For 11 crystals that contain potassium we list here the longitudinal speed of sound, Young's modulus, minimum direct gap and bulk modulus, which were obtained from calculations with PBEsol, carried out in VASP.

```
crystal    structure  longitudinal speed of sound (km/s)  Young's modulus (GPa)  minimum direct gap (eV)  bulk modulus (GPa)
K2TiO3          Immm                                6.22                    123                    1.479                  72
KMgP          P4/nmm                                5.36                     53                    1.790                  32
KH         rock salt                                4.43                     27                    3.248                  15
K4ZnP2          R-3m                                3.87                     23                    1.067                  18
K3BrCl2       I4/mmm                                3.58                     24                    4.669                  17
K2LaScTe4       C2/m                                3.36                     44                    1.127                  29
KBr        rock salt                                3.07                     21                    4.328                  16
KHgAs3O6          R3                                3.01                     22                    1.745                  29
K2PtH4        I4/mmm                                2.80                     22                    2.641                  17
K2SeBr6        Fm-3m                                2.56                     19                    1.906                  15
K2HgSnTe4      I-42m                                2.36                     25                    0.599                  19
```

Comparing the bulk modulus with the Young's modulus, one finds that the two mostly rise together, a higher bulk modulus going with a higher Young's modulus in most of the table. Compare KHgAs3O6 and KH. Although the bulk modulus of KHgAs3O6 is higher (29 GPa against 15 GPa), its Young's modulus (22 GPa) is lower than the 27 GPa of KH.